### Computed values of in-plane Young's modulus and mean nearest-neighbour distance for single layers

Calculations with PET-OMat-S in UPET give the in-plane Young's modulus and mean nearest-neighbour distance listed below for 7 single layers.

```
crystal,in-plane Young's modulus (N/m),mean nearest-neighbour distance (Å)
TiCl2,38.62,2.49
GaInTe3,45.05,2.75
TiSe2,55.78,2.57
TiW2Te3Se3,60.54,2.62
GeBTe,99.75,2.16
WSeS,116.89,2.47
BP,128.42,1.85
```

The table shows a tendency for the mean nearest-neighbour distance to be smaller in crystals whose in-plane Young's modulus is higher. One exception concerns TiW2Te3Se3 and TiCl2. The in-plane Young's modulus is higher for TiW2Te3Se3 (60.54 N/m) than for TiCl2 (38.62 N/m), while the mean nearest-neighbour distance of TiW2Te3Se3, at 2.62 Å, is larger than that of TiCl2, at 2.49 Å. Of all crystals listed, GaInTe3 has the largest mean nearest-neighbour distance (2.75 Å), while BP has the smallest (1.85 Å).